# Calculated maximum atomic spin moment and defect formation energy of point defects in crystals that contain ruthenium

Below are 7 point defects in crystals that contain ruthenium. Their maximum atomic spin moment and defect formation energy were calculated using r2SCAN as implemented in VASP.

| crystal | crystal structure | defect | max. spin moment of an atom (μB) | defect formation energy (eV) |
|---|---|---|---|---|
| Co7RuSi8 | R3 | Si vacancy (site 4 of 4), cell of 31 atoms | 0.9 | 1.9 |
| LiRuBi2O6 | R3 | Bi vacancy (site 1 of 2), cell of 29 atoms | 1.6 | 4.8 |
| CaRuPb2O6 | R-3 | Ca-on-Pb antisite, cell of 30 atoms | 1.8 | -4.0 |
| RuSb2 | Pnnm | Ru-on-Sb antisite, cell of 24 atoms | 0.9 | 4.4 |
| RuAs2 | Pnnm | N interstitial, cell of 25 atoms | 0.3 | 3.1 |
| Al6Co3NiRu2 | Pmmm | C interstitial, cell of 25 atoms | 0.8 | 2.7 |
| RuSe2 | Pa-3 | Ru-on-Se antisite, cell of 24 atoms | 1.3 | 4.9 |

The defect formation energy ranges from -4.0 eV for the Ca-on-Pb antisite in CaRuPb2O6 to 4.9 eV for the Ru-on-Se antisite in RuSe2. The values give no clear sign that maximum atomic spin moment and defect formation energy are connected in this set. All defects are neutral, with energies given for atoms exchanged with the pure elements.